For 18 crystals of space group R-3m we compute the elastic constant C33 and volume per atom with MACE-MPA-0 in MACE 0.3.16. The table gives the values. The column for the mean atomic mass follows from each formula and needs no calculation.

| crystal | C33 (GPa) | mean atomic mass (u) | volume per atom (Å³) |
|---|---|---|---|
| Li6ZnCd | 48.10 | 27.4 | 17.721 |
| HgPbTe2 | 55.76 | 165.7 | 31.999 |
| Cd2PI | 74.44 | 95.7 | 26.160 |
| Li7AgO4 | 77.39 | 18.4 | 13.494 |
| Mg6ZnSe7 | 118.91 | 54.6 | 20.607 |
| Si3C | 157.99 | 24.1 | 15.006 |
| Ti2Co3Ag | 180.33 | 63.4 | 13.991 |
| IrRuSi4 | 214.43 | 67.6 | 15.515 |
| Co3Ru2Si10 | 247.77 | 44.0 | 13.824 |
| ScAl2CNO | 306.44 | 23.5 | 11.269 |
| Cu5Ir | 318.30 | 85.0 | 13.579 |
| HfNb3O8 | 326.58 | 48.8 | 10.762 |
| Fe2Co4SiSb | 335.24 | 62.2 | 12.128 |
| Ga2In3N5 | 346.08 | 55.4 | 11.677 |
| ZnGeN2 | 352.41 | 41.5 | 10.088 |
| Ti3N2 | 397.82 | 34.3 | 11.247 |
| HfSi5N8 | 549.03 | 30.8 | 9.300 |
| Hf2Nb3C5 | 555.00 | 69.6 | 11.802 |

Sorting by elastic constant C33, we find that the volume per atom mostly falls as the elastic constant C33 rises. A case that does not fit is the comparison of IrRuSi4 (elastic constant C33 214.43 GPa, volume per atom 15.515 Å³) with Li7AgO4 (elastic constant C33 77.39 GPa, volume per atom 13.494 Å³), where the higher elastic constant C33 is accompanied by a larger volume per atom. The largest value of the elastic constant C33 belongs to Hf2Nb3C5 (555.00 GPa) and the smallest to Li6ZnCd (48.10 GPa). Grouping the 3 crystals that contain hafnium gives a mean elastic constant C33 of 476.87 GPa. Outside this group the mean is 215.43 GPa.